For each of 14 crystals of three elements, the table gives Young's modulus, elastic constant C33, Drude plasma energy and Debye temperature. The values come from calculations with PBEsol, carried out in VASP 6.6.1.

<table>
<tr><th>crystal</th><th>Young's modulus (GPa)</th><th>C33 (GPa)</th><th>Drude plasma energy (eV)</th><th>elastic Debye temperature (K)</th></tr>
<tr><td>NiCu2Ru (I4/mmm)</td><td>176.09</td><td>246.82</td><td>3.4</td><td>372.73</td></tr>
<tr><td>ScCo2Si2 (I4/mmm)</td><td>243.94</td><td>300.32</td><td>4.0</td><td>586.90</td></tr>
<tr><td>NbSiC2 (P3m1)</td><td>229.22</td><td>369.25</td><td>4.1</td><td>608.96</td></tr>
<tr><td>InAgPt2 (P4/mmm)</td><td>171.77</td><td>242.61</td><td>4.4</td><td>266.83</td></tr>
<tr><td>TaWGe (P3m1)</td><td>175.00</td><td>281.02</td><td>4.5</td><td>278.40</td></tr>
<tr><td>CoPtO2 (R-3m)</td><td>288.71</td><td>671.81</td><td>4.5</td><td>470.11</td></tr>
<tr><td>HfNbN (P4/nmm)</td><td>292.51</td><td>420.09</td><td>4.8</td><td>435.92</td></tr>
<tr><td>TaAlCo2 (P4/mmm)</td><td>258.59</td><td>324.36</td><td>5.2</td><td>434.02</td></tr>
<tr><td>Al3NiPt (P3m1)</td><td>212.24</td><td>309.10</td><td>5.4</td><td>450.22</td></tr>
<tr><td>TaWGe (I4mm)</td><td>216.61</td><td>401.94</td><td>6.0</td><td>306.49</td></tr>
<tr><td>TiNb2C3 (P-3m1)</td><td>518.99</td><td>539.77</td><td>6.2</td><td>826.57</td></tr>
<tr><td>NbMoN (P3m1)</td><td>277.64</td><td>431.08</td><td>6.3</td><td>493.14</td></tr>
<tr><td>Zr3CN2 (I4/mmm)</td><td>426.49</td><td>538.79</td><td>6.5</td><td>707.59</td></tr>
<tr><td>Zr2TiN3 (I4/mmm)</td><td>411.61</td><td>549.52</td><td>7.2</td><td>731.10</td></tr>
</table>

A higher elastic constant C33 mostly goes with a higher Drude plasma energy in this set. Against the trend, CoPtO2, although its elastic constant C33 (671.81 GPa) is higher than that of TaWGe (I4mm) (401.94 GPa), has a Drude plasma energy of 4.5 eV, which is lower than the 6.0 eV of TaWGe (I4mm). The highest Drude plasma energy in the table belongs to Zr2TiN3 (7.2 eV), the lowest Drude plasma energy to NiCu2Ru (3.4 eV). For the 4 entries that contain nitrogen, the mean Drude plasma energy is 6.2 eV, compared with 4.8 eV for all other entries.